**Selected crystals of space group P2/m and their calculated bulk modulus, Debye temperature, longitudinal speed of sound and volume per atom**

This table gives calculated values of the bulk modulus, Debye temperature, longitudinal speed of sound and volume per atom for 9 crystals of space group P2/m. The calculations used PET-OMat-S and were carried out in UPET 0.3.1.

```
crystal,bulk modulus (GPa),elastic Debye temperature (K),longitudinal speed of sound (km/s),volume per atom (Å³)
Na4MnNiCl8,27.28,257.1,4.11,22.4
In6CoCu2Ag3,69.44,197.1,3.51,21.0
LaVMo2,86.93,238.9,4.01,20.1
Al7Co,91.74,365.6,6.06,15.1
CoIr2RuSi8,167.10,349.2,5.67,14.9
Al8CoNi4Rh,137.41,558.3,6.86,13.5
Hf5NbN6,256.31,469.6,5.80,11.6
MnFe3,171.62,464.5,5.82,11.2
Fe3Co3Ni2,169.00,408.2,5.44,11.2
```

- The bulk modulus ranges from 27.28 GPa for Na4MnNiCl8 to 256.31 GPa for Hf5NbN6.
- Crystals with a higher bulk modulus generally have a smaller volume per atom, although the relation is not strict.
- One deviation concerns Hf5NbN6 and Fe3Co3Ni2. The bulk modulus is higher for Hf5NbN6, at 256.31 GPa against 169.00 GPa, but the volume per atom of Hf5NbN6, 11.6 Å³, is larger than that of Fe3Co3Ni2, 11.2 Å³.